Results for sheets that contain iodine: interlayer binding energy and band gap

This memo reports the interlayer binding energy and band gap of 7 sheets that contain iodine. All values were calculated with PBE+D3(BJ) using GPAW 26.7.0.

| crystal | form | binding energy of the two layers (J/m²) | band gap (eV) |
|---|---|---|---|
| NbIN | turned 180°, I over N | 0.4909 | 0.00 |
| Al2GePbI2 | turned 180°, I over Al | 0.2749 | 0.00 |
| Al2GeI2 | parallel, I over Ge | 0.2732 | 0.00 |
| Hf2IBrN2 | parallel, I over Br | 0.2484 | 0.64 |
| CdI2 | parallel, I over Cd | 0.2097 | 2.23 |
| NiICl | parallel, Cl over I | 0.2005 | 0.00 |
| PbI2 | turned 180°, I over a deeper I | 0.1916 | 2.44 |

At 0.4909 J/m², the interlayer binding energy of NbIN is the highest in this set. That of PbI2, at 0.1916 J/m², is the lowest. As a rule, though not without exceptions, the crystals with the higher interlayer binding energy are those with the smaller band gap. One exception is Hf2IBrN2, compared with NiICl. Although the interlayer binding energy of Hf2IBrN2 is higher (0.2484 J/m² against 0.2005 J/m²), its band gap (0.64 eV) is larger than that of NiICl (0.00 eV).